**Density of states near the Fermi level and net spin moment per atom across crystals of four elements**

Below you'll find density of states near the Fermi level and net spin moment per atom for 6 crystals of four elements. These are calculated values. I used the unnamed code with r2SCAN.

```
crystal	structure	DOS within 0.2 eV of the Fermi level (states/eV per atom)	net moment per atom (μB)
Ta4Fe2IrOs	R-3m	0.6	0.51
Ba2SrRuSe6	R-3	0.7	0.37
MgCdCu2O4	Pm	0.3	0.25
V2CoNi2Si4	P3m1	0.4	0.17
LaTiAl2O6	R32	0.3	0.10
CdCu2SnO4	P-3m1	0.3	0.07
```

If you sort by net spin moment per atom, the density of states near the Fermi level mostly rises along with it. A larger net spin moment per atom tends to mean a higher density of states near the Fermi level. Ba2SrRuSe6 and Ta4Fe2IrOs are a counterexample. With 0.51 μB against 0.37 μB, Ta4Fe2IrOs has the larger net spin moment per atom. But its density of states near the Fermi level is lower: 0.6 states/eV per atom, against 0.7 states/eV per atom for Ba2SrRuSe6. I split the table. The 3 crystals that contain oxygen average 0.3 states/eV per atom in density of states near the Fermi level. The remaining ones average 0.6 states/eV per atom.